Calculated mean nearest-neighbour distance and density of states near the Fermi level, films with (001) faces that contain platinum

Below: mean nearest-neighbour distance and density of states near the Fermi level for 15 films with (001) faces that contain platinum, as calculated with PBEsol in Quantum ESPRESSO 7.5.

| crystal | crystal structure | film | mean nearest-neighbour distance (Å) | DOS within 0.2 eV of the Fermi level (states/eV per atom) |
|---|---|---|---|---|
| VNiPt(001) | – | 8 Å, Pt at the surface | 2.445 | 1.07 |
| PtIr3(001) | Pmmn | 10.9 Å | 2.628 | 1.20 |
| Au2Pt4Mo3(001) | – | 12 Å, Au at the surface | 2.723 | 0.75 |
| Co2PtRh(001) | – | 9 Å, Rh at the surface | 2.527 | 1.14 |
| PtGe(001) | Pnma | 9.1 Å | 2.481 | 0.44 |
| Pd2Pt4Mo3(001) | – | 12 Å, Pd at the surface | 2.696 | 0.95 |
| Pt2Mo(001) | – | 12 Å, Pt at the surface | 2.696 | 0.85 |
| ZnPt(001) | P2_13 | 7.3 Å | 2.535 | 0.37 |
| CoPt(001) | – | 9 Å, Pt at the surface | 2.554 | 1.22 |
| Co5Pt(001) | P2/m | 6.1 Å | 2.467 | 1.41 |
| AlPt(001) | P2_13 | 7.3 Å | 2.524 | 0.35 |
| AuPt3(001) | C2/c | 6.9 Å | 2.743 | 1.57 |
| Ni2Pt(001) | – | 10 Å, Pt at the surface | 2.447 | 1.55 |
| Ni2PtSi3(001) | – | 8 Å, Pt at the surface | 2.289 | 0.38 |
| PtSi(001) | Pnma | 5.9 Å | 2.403 | 0.53 |

Of the crystals in the table, AuPt3(001) had the highest density of states near the Fermi level (1.57 states/eV per atom) and AlPt(001) the lowest density of states near the Fermi level (0.35 states/eV per atom). Across these crystals, the mean nearest-neighbour distance showed no clear dependence on the density of states near the Fermi level. The 3 crystals that contain cobalt had a mean density of states near the Fermi level of 1.26 states/eV per atom. The others had a mean of 0.83 states/eV per atom.